The table lists minimum optical phonon frequency, volume per atom and formation energy for 16 crystals that contain tantalum. All values were calculated with LDA in the unnamed plane-wave code.

| crystal | structure | min. optical phonon at Γ (cm⁻¹) | volume per atom (Å³) | formation energy (eV/atom) |
|---|---|---|---|---|
| Ta4Ge3C | P-43m | −67.99 | 20.275 | 0.728 |
| Ta4GeC3 | P-43m | 96.38 | 15.580 | 0.176 |
| TaSiC2 | P6_3mc | 64.79 | 11.938 | 0.111 |
| TaVC2 | P6_3mc | 96.49 | 11.711 | −0.054 |
| Ta2W | P-3m1 | 124.43 | 16.489 | −0.064 |
| TaRe | Cmmm | 140.59 | 15.607 | −0.187 |
| Ta2Nb4C3 | C2/m | 113.71 | 13.509 | −0.569 |
| TiTa3C3 | R3m | 72.47 | 11.595 | −0.700 |
| ZrTaSiN | R3m | 127.00 | 14.106 | −1.003 |
| TaNbN2 | Imm2 | 239.70 | 10.457 | −1.539 |
| Li2TaNbO6 | P4/mmm | −241.10 | 11.871 | −2.769 |
| Sr2TaBiO6 | I4/m | −129.79 | 14.194 | −2.838 |
| Li2TaNbO6 | C2 | 64.99 | 11.395 | −2.881 |
| NaLiTaNbO6 | R3 | 134.05 | 10.939 | −2.899 |
| LuTaO4 | P-4m2 | −144.46 | 10.688 | −3.432 |
| YTaO4 | P2/c | 124.24 | 11.748 | −3.632 |

In this table, minimum optical phonon frequency and volume per atom show no clear relation. Nearly equal minimum optical phonon frequency (124.43 cm⁻¹ for Ta2W, 124.24 cm⁻¹ for YTaO4) comes here with clearly different volume per atom, 16.489 Å³ against 11.748 Å³. Imaginary frequencies appear in the table as negative values. Where one occurs, the structure is not stable as given. Such calculations leave open whether all of these crystals can be made. Some of them exist only on paper.